The table below lists the elastic constant C44 and elastic constant C33 of 13 crystals of three elements. All values were calculated with MACE-MPA-0+D3(BJ) in MACE.

```
crystal            C44 (GPa)  C33 (GPa)
Si5SnC6 (P3m1)           110     471.67
InPO4 (I4_1/amd)          72     436.10
SrZrO3 (P4/mbm)           86     351.68
GaSiO3 (P-31m)            32     214.67
MgZn5O6 (P31m)            35     201.57
GeSnO3 (R32)              32     177.77
Ba3Lu2O6 (I4/mmm)         34     133.29
Mg2GeO4 (I-42d)           62     121.84
MoSeS (P-3m1)             10      69.59
CdHg4S5 (I-4m2)           22      62.45
WSeS (P6_3mc)             19      60.53
SiBiTe3 (P-31m)           16      46.66
SiPbCl6 (P312)             1      20.71
```

At 471.67 GPa, the elastic constant C33 of Si5SnC6 is the highest in this set, while SiPbCl6 has the lowest elastic constant C33, 20.71 GPa. In this table, a higher elastic constant C33 mostly goes along with a higher elastic constant C44. Mg2GeO4 and GaSiO3 are one counterexample. The elastic constant C33 of GaSiO3 (214.67 GPa) is higher than that of Mg2GeO4 (121.84 GPa), but the elastic constant C44 of GaSiO3 (32 GPa) is lower than that of Mg2GeO4 (62 GPa). Taken together, the 3 crystals in the table that contain sulfur have a mean elastic constant C33 of 64.19 GPa. For the other crystals, the mean is 217.60 GPa.